# Calculated density and volume per atom of crystals of space group P4/mmm

We report the density and volume per atom of 9 crystals of space group P4/mmm, calculated at the PBEsol+SOC level with VASP 6.6.1.

| crystal | density (g/cm³) | volume per atom (Å³) |
|---|---|---|
| ZrHfN2 | 10.69 | 11.566 |
| TaRh | 15.33 | 15.375 |
| ZrTaC2 | 10.46 | 11.750 |
| TaIr | 19.80 | 15.646 |
| TaPt | 19.68 | 15.865 |
| Pb2SeS | 8.12 | 26.877 |
| TaAu | 18.56 | 16.910 |
| BaSrZr2O6 | 5.81 | 14.377 |
| TeSe | 6.48 | 26.478 |

Volumes per atom range from 11.566 Å³ for ZrHfN2 to 26.877 Å³ for Pb2SeS. In this set, density and volume per atom appear unrelated. Throughout, density is obtained as mean atomic mass divided by volume per atom, with u and Å³ as units and a factor of 1.6605 to reach g/cm³. The 3 crystals that contain zirconium have a mean volume per atom of 12.564 Å³, the others 19.525 Å³.